**Calculated lattice parameter c and density for crystals of space group Pna2_1 that contain nitrogen**

I calculated the lattice parameter c and density of 9 crystals of space group Pna2_1 that contain nitrogen with r2SCAN. The program used was the unnamed code. The results are collected in the table.

```
crystal  c (Å)  density (g/cm³)
ZnSnN2   5.474              6.5
CdGeN2   5.426              6.7
CdSiN2   5.249              5.9
ZnGeN2   5.188              6.1
MgGeN2   5.171              4.4
MnSiN2   5.074              4.3
ZnSiN2   5.022              4.9
ScAlN2   4.986              3.4
BeSiN2   4.673              3.2
```

Among these crystals, the density is highest for CdGeN2, with 6.7 g/cm³. It is lowest for BeSiN2, with 3.2 g/cm³. Crystals with a larger lattice parameter c tend to have a higher density as well. This is a general trend and not a strict rule. Comparing ZnSnN2 and CdGeN2 shows an exception. The lattice parameter c is larger for ZnSnN2 (5.474 Å) than for CdGeN2 (5.426 Å). The density, however, is lower for ZnSnN2 (6.5 g/cm³) than for CdGeN2 (6.7 g/cm³). Compare ZnGeN2 and MgGeN2. Their lattice parameter c is almost the same, 5.188 Å and 5.171 Å. Their density is not, with 6.1 g/cm³ for ZnGeN2 and 4.4 g/cm³ for MgGeN2. I split the table into two groups. The 3 crystals that contain zinc have a mean density of 5.8 g/cm³. For the rest, the mean is 4.7 g/cm³. One element changes down its group in the series ZnSiN2 4.9 g/cm³, ZnGeN2 6.1 g/cm³, ZnSnN2 6.5 g/cm³. Along this series, the density grows at each step.